Calculated values of shear modulus, effective electron mass and formation energy, crystals of three elements

For 8 crystals of three elements, the shear modulus, effective electron mass and formation energy were calculated with AM05 in VASP. The results are given below.

```
crystal,structure,shear modulus (GPa),electron mass (mₑ),formation energy (eV/atom)
CsPbI3,cubic perovskite,7.02,0.17,-1.0685
ThPtSn,half-Heusler,46.47,0.31,-1.0470
ThPdSn,half-Heusler,45.09,0.23,-0.8751
ZrPdGe,half-Heusler,59.58,0.68,-0.8053
HfPdGe,half-Heusler,61.00,0.64,-0.7519
TiPdGe,half-Heusler,55.08,1.13,-0.6429
Zn3Te2Se,P3m1,25.35,0.09,-0.4762
KLi2Sb,Heusler,15.17,0.48,-0.4714
```

At 61.00 GPa, the shear modulus of HfPdGe is the highest in the set. The shear modulus of CsPbI3, 7.02 GPa, is the lowest. Crystals with a larger effective electron mass tend to have a higher shear modulus as well, though not without exception. Compare TiPdGe and HfPdGe: the effective electron mass is 1.13 mₑ for TiPdGe and 0.64 mₑ for HfPdGe, so TiPdGe has the larger effective electron mass. Its shear modulus is nevertheless lower, at 55.08 GPa against 61.00 GPa. Moving down the group in TiPdGe 55.08 GPa, ZrPdGe 59.58 GPa, HfPdGe 61.00 GPa, the shear modulus grows steadily. Crystals that contain palladium, 4 in total, average 55.19 GPa in shear modulus, compared with 23.50 GPa for the remaining ones.